## Crystals of space group R3m, band gaps

Calculated values, mBJ in VASP 6.6.1: band gaps for 15 crystals of space group R3m, one row per crystal. The structures are not relaxed at this level. I took them from an r2SCAN relaxation done beforehand. The mean atomic mass is fixed by the formula, so it is not part of the calculated results.

```json
[
  {"crystal": "NaGeI3", "mean atomic mass (u)": 95.3, "band gap (eV)": 1.394},
  {"crystal": "KGeI3", "mean atomic mass (u)": 98.5, "band gap (eV)": 1.289},
  {"crystal": "MgZn2CdO4", "mean atomic mass (u)": 41.4, "band gap (eV)": 1.950},
  {"crystal": "MgS", "mean atomic mass (u)": 28.2, "band gap (eV)": 5.089},
  {"crystal": "CdO", "mean atomic mass (u)": 64.2, "band gap (eV)": 1.533},
  {"crystal": "AlGa2InSb4", "mean atomic mass (u)": 96.0, "band gap (eV)": 0.565},
  {"crystal": "Zn3Cd2Se2S3", "mean atomic mass (u)": 67.5, "band gap (eV)": 2.716},
  {"crystal": "ZrHf2Ge2O10", "mean atomic mass (u)": 50.2, "band gap (eV)": 3.333},
  {"crystal": "InGe3H3O6", "mean atomic mass (u)": 33.2, "band gap (eV)": 3.033},
  {"crystal": "MgZnO2", "mean atomic mass (u)": 30.4, "band gap (eV)": 3.447},
  {"crystal": "LaAlO3", "mean atomic mass (u)": 42.8, "band gap (eV)": 4.849},
  {"crystal": "CsGeI3", "mean atomic mass (u)": 117.2, "band gap (eV)": 1.238},
  {"crystal": "RbGeI3", "mean atomic mass (u)": 107.8, "band gap (eV)": 1.143},
  {"crystal": "Al4P3N", "mean atomic mass (u)": 26.9, "band gap (eV)": 1.284},
  {"crystal": "Ti4NiPt3Ge4", "mean atomic mass (u)": 93.8, "band gap (eV)": 0.886}
]
```

The band gap of MgS, 5.089 eV, is the largest band gap here, while that of AlGa2InSb4, 0.565 eV, is the smallest band gap. As a rough rule, a higher mean atomic mass comes with a smaller band gap in these crystals. One exception is ZrHf2Ge2O10: its mean atomic mass is higher than that of Al4P3N (50.2 u against 26.9 u), yet its band gap is larger (3.333 eV against 1.284 eV). The same kind of break shows up for KGeI3 and Ti4NiPt3Ge4. With 98.5 u, KGeI3 has a higher mean atomic mass than Ti4NiPt3Ge4 with 93.8 u, but KGeI3 ends up with the larger band gap, 1.289 eV versus 0.886 eV.